### Table of density of states near the Fermi level and volume per atom for crystals of two elements

For 11 crystals of two elements, we calculated the density of states near the Fermi level and volume per atom with PBE, using VASP, and gathered the results in the table.

| crystal | structure | DOS within 0.2 eV of the Fermi level (states/eV per atom) | volume per atom (Å³) |
|---|---|---|---|
| Sn7C | P-43m | 0.369 | 30.790 |
| Sn5C | P3m1 | 0.308 | 29.685 |
| PdSe | zinc blende | 0.939 | 23.166 |
| ZrAs | rock salt | 0.521 | 20.465 |
| Ti2P | P-62m | 0.879 | 14.793 |
| PdF2 | P4_2/mnm | 0.818 | 14.121 |
| TmN | rock salt | 3.504 | 14.047 |
| Li2Pt | P6_3/mmc | 0.140 | 13.729 |
| CuRh | CsCl type | 1.260 | 13.206 |
| Cu5Pd | C2/m | 0.303 | 12.643 |
| AlCu3 | Fm-3m | 0.273 | 12.575 |

Whatever the density of states near the Fermi level, the volume per atom seems to go its own way in this table. Take Sn5C and Cu5Pd. Their densities of states near the Fermi level are almost equal, at 0.308 states/eV per atom and 0.303 states/eV per atom, while their volumes per atom, at 29.685 Å³ and 12.643 Å³, are clearly different. TmN has the highest density of states near the Fermi level in the table, at 3.504 states/eV per atom, and Li2Pt the lowest, at 0.140 states/eV per atom.